Collected below are the volume per atom, band gap and density of states near the Fermi level of 12 crystals that contain barium, obtained from r2SCAN calculations carried out with the unnamed plane-wave code. These results do not settle whether every crystal in the list can be made, and some of them have been described only on paper.

```json
[
  {"crystal": "BaMnO3", "structure": "cubic perovskite", "volume per atom (Å³)": 11.980, "band gap (eV)": 0.0, "DOS within 0.2 eV of the Fermi level (states/eV per atom)": 0.196},
  {"crystal": "BaYFe2O5", "structure": "P4/mmm", "volume per atom (Å³)": 12.742, "band gap (eV)": 0.0, "DOS within 0.2 eV of the Fermi level (states/eV per atom)": 0.208},
  {"crystal": "BaCuTe2", "structure": "P4/nmm", "volume per atom (Å³)": 31.079, "band gap (eV)": 0.0, "DOS within 0.2 eV of the Fermi level (states/eV per atom)": 0.215},
  {"crystal": "BaSrTiNbO6", "structure": "F-43m", "volume per atom (Å³)": 12.920, "band gap (eV)": 0.0, "DOS within 0.2 eV of the Fermi level (states/eV per atom)": 0.215},
  {"crystal": "BaSrZrNbO6", "structure": "F-43m", "volume per atom (Å³)": 14.012, "band gap (eV)": 0.0, "DOS within 0.2 eV of the Fermi level (states/eV per atom)": 0.217},
  {"crystal": "BaAl2", "structure": "P4/nmm", "volume per atom (Å³)": 29.473, "band gap (eV)": 0.0, "DOS within 0.2 eV of the Fermi level (states/eV per atom)": 0.250},
  {"crystal": "BaNbO3", "structure": "cubic perovskite", "volume per atom (Å³)": 13.784, "band gap (eV)": 0.0, "DOS within 0.2 eV of the Fermi level (states/eV per atom)": 0.251},
  {"crystal": "BaRuO3", "structure": "cubic perovskite", "volume per atom (Å³)": 13.006, "band gap (eV)": 0.0, "DOS within 0.2 eV of the Fermi level (states/eV per atom)": 0.255},
  {"crystal": "BaHfZn2", "structure": "P4/mmm", "volume per atom (Å³)": 23.488, "band gap (eV)": 0.0, "DOS within 0.2 eV of the Fermi level (states/eV per atom)": 0.531},
  {"crystal": "BaPtSb", "structure": "P-6m2", "volume per atom (Å³)": 29.837, "band gap (eV)": 0.0, "DOS within 0.2 eV of the Fermi level (states/eV per atom)": 0.620},
  {"crystal": "BaCu", "structure": "P6_3/mmc", "volume per atom (Å³)": 35.947, "band gap (eV)": 0.0, "DOS within 0.2 eV of the Fermi level (states/eV per atom)": 0.664},
  {"crystal": "Ba2CuTe3", "structure": "P-6", "volume per atom (Å³)": 48.593, "band gap (eV)": 0.0, "DOS within 0.2 eV of the Fermi level (states/eV per atom)": 0.960}
]
```

The table shows a general tendency for the volume per atom to rise with the density of states near the Fermi level, even if individual crystals depart from it. The tendency is not without exceptions. Thus BaRuO3 has a higher density of states near the Fermi level than BaCuTe2 (0.255 states/eV per atom against 0.215 states/eV per atom), yet its volume per atom is smaller: 13.006 Å³ compared with 31.079 Å³. Of the crystals listed, Ba2CuTe3 has the largest volume per atom, at 48.593 Å³, and BaMnO3 the smallest, at 11.980 Å³.